Maximum atomic spin moments across crystals that contain strontium

I ran r2SCAN calculations in VASP on 13 crystals that contain strontium, and the table below collects their maximum atomic spin moments. All calculations start from structures relaxed with PBE+U. Mean atomic masses come from the chemical formulas and are not part of the computed results.

```json
[
  {"crystal": "Sr3MnSnO6 (R-3c)", "mean atomic mass (u)": 48.41, "max. spin moment of an atom (μB)": 4.51},
  {"crystal": "Sr5Fe2MoO10 (I4/mmm)", "mean atomic mass (u)": 44.76, "max. spin moment of an atom (μB)": 3.95},
  {"crystal": "Sr3FeGe5O14 (C2)", "mean atomic mass (u)": 39.38, "max. spin moment of an atom (μB)": 3.68},
  {"crystal": "SrFe3Ge4O12 (C2)", "mean atomic mass (u)": 36.88, "max. spin moment of an atom (μB)": 3.68},
  {"crystal": "Sr3FeGe2O8 (C2/c)", "mean atomic mass (u)": 42.28, "max. spin moment of an atom (μB)": 3.63},
  {"crystal": "SrFe3O4 (R-3c)", "mean atomic mass (u)": 39.89, "max. spin moment of an atom (μB)": 3.62},
  {"crystal": "SrHfCo2O6 (R-3c)", "mean atomic mass (u)": 48.00, "max. spin moment of an atom (μB)": 2.92},
  {"crystal": "SrLiCrF6 (P-31c)", "mean atomic mass (u)": 28.95, "max. spin moment of an atom (μB)": 2.87},
  {"crystal": "Sr6Co3NiO12 (P1)", "mean atomic mass (u)": 43.33, "max. spin moment of an atom (μB)": 2.77},
  {"crystal": "Sr3CaCr4O12 (Pm)", "mean atomic mass (u)": 35.15, "max. spin moment of an atom (μB)": 1.94},
  {"crystal": "SrVF5 (C2/c)", "mean atomic mass (u)": 33.36, "max. spin moment of an atom (μB)": 1.86},
  {"crystal": "SrVAgF6 (P-31c)", "mean atomic mass (u)": 40.05, "max. spin moment of an atom (μB)": 1.85},
  {"crystal": "SrLuNi4O7 (Cmc2_1)", "mean atomic mass (u)": 46.87, "max. spin moment of an atom (μB)": 1.82}
]
```

Sr3MnSnO6 has the largest maximum atomic spin moment here (4.51 μB), while SrLuNi4O7 has the smallest (1.82 μB). There is no evident trend connecting the mean atomic mass with the maximum atomic spin moment in these data. Whether each crystal here can actually be made is beyond what these calculations show. Some exist only on paper.